# Calculated band gaps for crystals of space group Cm

For 13 crystals of space group Cm, the table gives the band gaps as calculated in GPAW at the LDA level. Before the calculations, each structure was relaxed using PBE+D3(BJ). No calculation is needed for the mean atomic mass, since the formula determines it.

```
crystal        band gap (eV)  mean atomic mass (u)
GaB5P2N4                0.67                  20.1
GeSnSe2S2               0.00                  68.9
Bi3AsSe6                0.25                 117.6
ZrHf2Se4S2              0.22                  92.0
WMoTe4                  0.69                 131.7
W4Se5S3                 0.79                 102.2
ZrHf3Te4Se3S            0.00                 117.2
Bi2Sb2Te2SeS3           0.25                 109.2
AlInSe2                 1.05                  74.9
Al6Se5S                 1.10                  49.1
Ga2InSe2S               0.57                  74.0
NbWSeS3                 0.00                  75.3
HfSn2Se5S               0.00                  93.6
```

The mean atomic mass does not follow the band gap in any clear way here. The mean band gap is 0.07 eV among the 3 crystals that contain hafnium and 0.54 eV among the rest.